For each of 13 crystals with the Heusler structure, the table records the Poisson's ratio, shear modulus, minimum optical phonon frequency and lattice parameter a as calculated with PBEsol in the unnamed plane-wave code.

```
crystal	Poisson's ratio	shear modulus (GPa)	min. optical phonon at Γ (cm⁻¹)	a (Å)
AlCu2Ag	0.42	24	147.79	5.9970
PaInRu2	0.44	25	98.05	6.6012
Al2CuRh	0.35	55	135.01	5.9386
TaNb2W	0.38	59	146.43	6.4742
HfVMn2	0.33	76	226.59	5.9634
TaCuRu2	0.36	80	155.34	6.0674
TiMnRh2	0.32	83	188.30	6.0619
MnGaCo2	0.31	96	233.45	5.6333
Al2NiPt	0.38	48	120.79	5.9417
AlRu2W	0.40	58	146.58	6.0690
AlGaNi2	0.34	61	159.91	5.7311
LuMnRh2	0.34	57	151.41	6.3125
FeRu2Sn	0.31	97	186.50	6.1484
```

There is a general tendency for the shear modulus to be lower in crystals with a higher Poisson's ratio. The tendency does not hold for TaNb2W and Al2CuRh. With a Poisson's ratio of 0.38, TaNb2W exceeds Al2CuRh (0.35), while its shear modulus of 59 GPa is higher than the 55 GPa of Al2CuRh.